Using the unnamed code, the shear modulus and density of states near the Fermi level of 6 crystals that contain palladium were calculated with LDA. The results are tabulated below.

```
crystal                shear modulus (GPa)  DOS within 0.2 eV of the Fermi level (states/eV per atom)
PdPtSi2 (Pmc2_1)                      78.0                                                        0.2
InNiCuPd (Pmmm)                       70.1                                                        0.3
CoNiPd2Ge4 (Pm)                       63.5                                                        0.3
NiCuPdSb (Pmmm)                       47.9                                                        0.7
ScPdSn (half-Heusler)                 36.1                                                        0.9
YPdSn (half-Heusler)                  30.2                                                        1.2
```

The highest shear modulus in the table is found for PdPtSi2 (78.0 GPa), the lowest for YPdSn (30.2 GPa). Where the shear modulus is higher, the density of states near the Fermi level is usually lower.